For 9 point defects in crystals that contain molybdenum, the substitution energy, distance to the site's neighbours and change in volume per atom were calculated with r2SCAN+rVV10. The program used was the unnamed code. The table below shows the results.

| crystal | crystal structure | defect | substitution energy (eV) | mean distance to neighbours (Å) | change in volume (%) |
|---|---|---|---|---|---|
| WMoSe2S2 | P-6m2 | Sb-doped, cell of 24 atoms | 4.888 | 2.5588 | 4.112 |
| RuMo | WC type | Cr-doped, cell of 36 atoms | 0.449 | 2.6865 | -0.713 |
| Al5Mo | R-3c | Ga-doped, cell of 48 atoms | 0.333 | 2.7829 | 0.012 |
| CaMo2PbO8 | I-4 | Ta-doped, cell of 24 atoms | -0.933 | 1.8676 | -3.528 |
| MoS2 | P6_3/mmc | Na-doped, cell of 54 atoms | 5.648 | 2.5782 | 0.947 |
| WMoS4 | P-3m1 | Br-doped, cell of 48 atoms | 2.003 | 2.6464 | 0.438 |
| WMoTeSe3 | Cm | As-doped, cell of 24 atoms | 1.487 | 2.5062 | -0.828 |
| WMo3Te4S4 | P3m1 | P-doped, cell of 48 atoms | 1.424 | 2.4482 | -0.399 |
| Mo4Te4Se3S | P3m1 | Sb-doped, cell of 36 atoms | 1.149 | 2.7571 | -0.542 |

The highest substitution energy in the table belongs to Na-doped MoS2 (5.648 eV), and the lowest to Ta-doped CaMo2PbO8 (-0.933 eV). When the crystals are compared by substitution energy, those with a higher substitution energy mostly also have a larger change in volume per atom. Compare As-doped WMoTeSe3 and Ga-doped Al5Mo. As-doped WMoTeSe3 has the higher substitution energy, 1.487 eV against 0.333 eV. Its change in volume per atom, however, is smaller: -0.828 % against 0.012 %.